Density of states near the Fermi level, volume per atom and density calculated for crystals that contain molybdenum

For 9 crystals that contain molybdenum we have calculated the density of states near the Fermi level, volume per atom and density with r2SCAN+rVV10, using the unnamed code, and the results are collected in the following table.

| crystal | structure | DOS within 0.2 eV of the Fermi level (states/eV per atom) | volume per atom (Å³) | density (g/cm³) |
|---|---|---|---|---|
| MoTe2 | CdI2 type | 0.3 | 25.8 | 7.538 |
| MoSnSeS3 | Pm | 0.3 | 22.0 | 4.912 |
| Ti2MoSe6 | C2/m | 0.5 | 21.2 | 5.790 |
| ReMoS6 | P4/m | 0.3 | 20.4 | 4.828 |
| TaMo2S6 | C2/m | 0.2 | 19.0 | 5.486 |
| Ta3WMo2 | P4/mmm | 0.7 | 16.6 | 15.358 |
| Ti3Rh2Mo | P4/mmm | 0.6 | 14.9 | 8.269 |
| Nb2Cr3Mo | R-3m | 1.1 | 14.5 | 8.342 |
| Ni3Mo | Pmmn | 0.7 | 11.4 | 9.872 |

Of all the crystals in the table, Nb2Cr3Mo has the highest density of states near the Fermi level, 1.1 states/eV per atom, and TaMo2S6 the lowest, 0.2 states/eV per atom. Crystals with a higher density tend to have a higher density of states near the Fermi level as well, though the rule is not without exceptions. One departure from the rule is found in TaMo2S6, whose density of 5.486 g/cm³ is higher than the 4.828 g/cm³ of ReMoS6, while its density of states near the Fermi level of 0.2 states/eV per atom is lower than the 0.3 states/eV per atom of ReMoS6. Among the 3 crystals that contain sulfur, the mean density of states near the Fermi level is 0.3 states/eV per atom. The remaining crystals have a mean of 0.7 states/eV per atom. Ti3Rh2Mo and Nb2Cr3Mo have nearly the same density, 8.269 g/cm³ and 8.342 g/cm³, but clearly different density of states near the Fermi level: 0.6 states/eV per atom for Ti3Rh2Mo and 1.1 states/eV per atom for Nb2Cr3Mo.